### Computed ionisation energy, mean nearest-neighbour distance, band gap and surface energy for films that contain zinc

For 11 films that contain zinc, ionisation energy, mean nearest-neighbour distance, band gap and surface energy were calculated with PBEsol+D3(BJ), using SIESTA. The results are tabulated below.

| crystal | crystal structure | film | ionisation energy (eV) | mean nearest-neighbour distance (Å) | band gap (eV) | surface energy (J/m²) |
|---|---|---|---|---|---|---|
| ZnO(10-10) | wurtzite | 11.2 Å | 5.76 | 1.916 | 1.101 | 1.583 |
| ZnCdO2(100) | Pmn2_1 | 5.1 Å | 5.60 | 1.990 | 1.028 | 1.436 |
| Mg4ZnO5(001) | Immm | 14.8 Å | 4.30 | 2.065 | 1.858 | 3.063 |
| ZnHgF4(100) | Cmmm | 7.0 Å | 8.23 | 2.089 | 2.186 | 0.639 |
| MgZnO2(110) | P4/mmm | 17.0 Å | 4.39 | 2.104 | 1.581 | 1.557 |
| Zn3SeS2(010) | Imm2 | 11.6 Å | 5.86 | 2.314 | 2.221 | 0.882 |
| Zn3Cd2S5(11-20) | R3m | 7.8 Å | 6.26 | 2.331 | 2.449 | 0.708 |
| CdZnS2(11-20) | P3m1 | 7.9 Å | 6.26 | 2.344 | 2.406 | 0.658 |
| Zn2AsBr(11-20) | R3m | 8.1 Å | 5.21 | 2.405 | 1.363 | 0.492 |
| ZnSe(110) | zinc blende | 12.0 Å | 5.85 | 2.421 | 1.934 | 0.735 |
| ZnCdSe2(11-20) | R3m | 8.3 Å | 5.76 | 2.468 | 1.809 | 0.629 |

ZnHgF4(100) has the highest ionisation energy, 8.23 eV. Mg4ZnO5(001) has the lowest, 4.30 eV. Crystals with a higher ionisation energy mostly have a larger band gap as well. An exception: ZnO(10-10) has a higher ionisation energy than Mg4ZnO5(001) (5.76 eV, 4.30 eV), while its band gap of 1.101 eV is smaller than the 1.858 eV of Mg4ZnO5(001). Averaged over the 4 crystals that contain oxygen, ionisation energy is 5.01 eV. Over the remaining crystals it is 6.20 eV.